## Results for films that contain sulfur: surface energy and mean nearest-neighbour distance

The table below holds the surface energy and mean nearest-neighbour distance of 14 films that contain sulfur, obtained from SevenNet-l3i5+D3(BJ) calculations performed in SevenNet.

| crystal | crystal structure | film | surface energy (J/m²) | mean nearest-neighbour distance (Å) |
|---|---|---|---|---|
| KBiS2(11-20) | R-3m | 8.2 Å | 0.46 | 2.7292 |
| In2S3(10-11) | R-3c | 8.2 Å | 0.23 | 2.5531 |
| Mg5TeSe3S(100) | Imm2 | 8.6 Å | 0.62 | 2.5103 |
| La2SO2(10-11) | P-3m1 | 12.4 Å | 0.81 | 2.4893 |
| Mg3Se2S(100) | I-4m2 | 8.3 Å | 0.70 | 2.4677 |
| ReTeS(001) | F-43m | 10.0 Å | 0.81 | 2.4659 |
| CdS(10-10) | wurtzite | 3.6 Å | 0.42 | 2.4632 |
| MgCdSeS(11-20) | R3m | 4.2 Å | 0.53 | 2.4450 |
| Mg5TeS4(100) | I-4m2 | 6.2 Å | 0.73 | 2.4295 |
| Mg2SeS(11-20) | R3m | 4.1 Å | 0.62 | 2.4065 |
| Zn2SeS(010) | Pmc2_1 | 6.7 Å | 0.55 | 2.3474 |
| GaInS3(11-20) | R3c | 9.5 Å | 0.51 | 2.3261 |
| CuInS2(110) | I-42d | 3.9 Å | 0.57 | 2.3116 |
| AlAgS2(110) | I-42d | 6.0 Å | 0.71 | 2.2763 |

Across these crystals, the mean nearest-neighbour distance does not follow the surface energy in any evident way. The largest mean nearest-neighbour distance belongs to KBiS2(11-20) (2.7292 Å), the smallest to AlAgS2(110) (2.2763 Å).